Here we report calculated mean nearest-neighbour distance, effective electron mass, density and minimum direct gap for 10 crystals that contain germanium. All values come from r2SCAN+D3(BJ) calculations run in VASP 6.6.1.

\begin{tabular}{lrrrrr}
\hline
crystal & structure & mean nearest-neighbour distance (Å) & electron mass (mₑ) & density (g/cm³) & minimum direct gap (eV) \\
\hline
GeSe2 & Ibam & 2.37 & 0.5 & 4.386 & 1.329 \\
LiGeBO4 & I-4 & 1.59 & 0.6 & 3.676 & 5.670 \\
LiGeBSe4 & I-4 & 2.17 & 0.7 & 4.365 & 2.580 \\
Ge3Bi2O9 & P6\_3/m & 1.80 & 0.9 & 6.272 & 3.596 \\
LiGeBS4 & I-4 & 2.04 & 1.1 & 2.773 & 3.361 \\
GeP & C2/m & 2.34 & 0.4 & 4.094 & 0.894 \\
GeS2 & P4\_2/nmc & 2.24 & 0.2 & 3.408 & 1.791 \\
SiGeS4 & I4\_1/a & 2.16 & 0.4 & 2.958 & 1.770 \\
Si3GeO8 & I-42m & 1.65 & 0.5 & 3.696 & 4.956 \\
GeAs & C2/m & 2.45 & 0.1 & 5.251 & 0.590 \\
\hline
\end{tabular}

Broadly, where the effective electron mass is larger, the minimum direct gap is larger too. One exception is given by LiGeBS4 and LiGeBO4: the effective electron mass is larger for LiGeBS4 (1.1 mₑ) than for LiGeBO4 (0.6 mₑ), while the minimum direct gap is smaller for LiGeBS4 (3.361 eV) than for LiGeBO4 (5.670 eV).

The tendency also fails for LiGeBSe4 compared with Si3GeO8. The effective electron mass of LiGeBSe4 is larger (0.7 mₑ against 0.5 mₑ), and yet its minimum direct gap is smaller than that of Si3GeO8 (2.580 eV against 4.956 eV). The mean effective electron mass is 0.8 mₑ among the 3 entries that contain boron and 0.4 mₑ among those that do not. Going down the group in the series LiGeBO4 0.6 mₑ, LiGeBS4 1.1 mₑ, LiGeBSe4 0.7 mₑ, the effective electron mass does not change in one direction throughout. LiGeBS4 has the largest effective electron mass in the table, at 1.1 mₑ, and GeAs has the smallest effective electron mass, at 0.1 mₑ.